## A table of band gaps for crystals that contain scandium

The following table gives calculated values for the band gaps of 12 crystals that contain scandium. The calculations were carried out in VASP 6.6.1 with G0W0@PBE. These calculations start from crystal structures that had been relaxed with PBEsol. Unlike the other columns, the mean atomic mass does not come from the calculations but from the formula of each crystal.

| crystal | structure | band gap (eV) | mean atomic mass (u) |
|---|---|---|---|
| YScTa2O8 | P1 | 5.156 | 52 |
| ScGaO3 | P6_3/mmc | 4.708 | 33 |
| ScTaO4 | Pc | 4.451 | 48 |
| ScBiO3 | R3m | 3.836 | 60 |
| ScNbO4 | Cmmm | 3.512 | 34 |
| ScAlInN3 | Imm2 | 3.108 | 38 |
| ScAl2InN4 | P3m1 | 2.536 | 34 |
| YScInN3 | P3m1 | 1.978 | 48 |
| ScInAg2O4 | P-3m1 | 1.948 | 55 |
| Sc2ZnSnO6 | P-6m2 | 1.736 | 37 |
| Sc5InN6 | P4/mmm | 1.082 | 35 |
| Sc2GaInN4 | Pmmm | 0.778 | 41 |

The band gap ranges from 0.778 eV for Sc2GaInN4 to 5.156 eV for YScTa2O8. In this table, band gap and mean atomic mass show no clear relation to each other. The 6 crystals that contain indium have a mean band gap of 1.905 eV, while the others have a mean of 3.900 eV. Whether all of these crystals can be made is a question that calculations of this kind do not answer. Some of them exist only on paper.